# Computed formation energy and refractive index of crystals of space group P6_3/mmc

The formation energy and refractive index given here for 15 crystals of space group P6_3/mmc came from PBE calculations run in VASP. No calculation was needed for the mean atomic mass, which followed from the formula.

```
crystal	formation energy (eV/atom)	mean atomic mass (u)	long-wavelength refractive index
YGaO3	-2.73	41	2.1
LiBeBi	0.02	75	4.2
LiAlC	0.02	15	3.1
Li3As	-0.72	24	2.7
LiBC	-0.43	10	3.4
Cs3IO	-1.32	108	1.8
LiBeAs	-0.45	30	3.3
BaLiPdH3	-0.44	42	2.6
LiBeSb	-0.17	46	3.8
Li3Sb	-0.64	36	2.9
Cs3ClO	-1.39	90	1.8
Li3P	-0.72	13	2.6
YAlO3	-3.26	33	2.0
LiAgF2	-1.94	38	1.8
GaInO3	-1.71	47	2.2
```

Along Li3P 2.6, Li3As 2.7, Li3Sb 2.9, one element moved down its group while the others stayed the same, and each step raised the refractive index. A higher refractive index tended to go with a higher formation energy in this table. Not every pair followed it. YGaO3 had a higher refractive index than Cs3IO (2.1 against 1.8), but a formation energy of -2.73 eV/atom, which was lower than the -1.32 eV/atom of Cs3IO.